Crystals of the Cu3Au type: Poisson's ratio, Debye temperature and lattice parameter a

For 12 crystals of the Cu3Au type, the Poisson's ratio, Debye temperature and lattice parameter a below were calculated with r2SCAN using the unnamed code.

```
crystal  Poisson's ratio  elastic Debye temperature (K)   a (Å)
ThSc3              0.247                            263  4.7369
LiCd3              0.353                            178  4.3086
ThPt3              0.389                            200  4.2169
Ti3Ag              0.454                            182  4.0788
InPt3              0.355                            263  4.0140
AgMo3              0.325                            398  3.9746
GaPt3              0.337                            298  3.9078
AlPt3              0.320                            329  3.8892
PdIr3              0.300                            377  3.8572
Zn3Mo              0.259                            438  3.8256
RhRu3              0.227                            575  3.7860
AlCu3              0.344                            386  3.6418
```

Crystals with a higher Poisson's ratio mostly have a lower Debye temperature. AlCu3 and ThSc3 run against the tendency. AlCu3 has the higher Poisson's ratio, 0.344 against 0.247, yet the higher Debye temperature, 386 K against 263 K. In the series AlPt3 0.320, GaPt3 0.337, InPt3 0.355, one element moves down its group and the Poisson's ratio rises at each step. The highest Poisson's ratio belongs to Ti3Ag (0.454), the lowest Poisson's ratio to RhRu3 (0.227).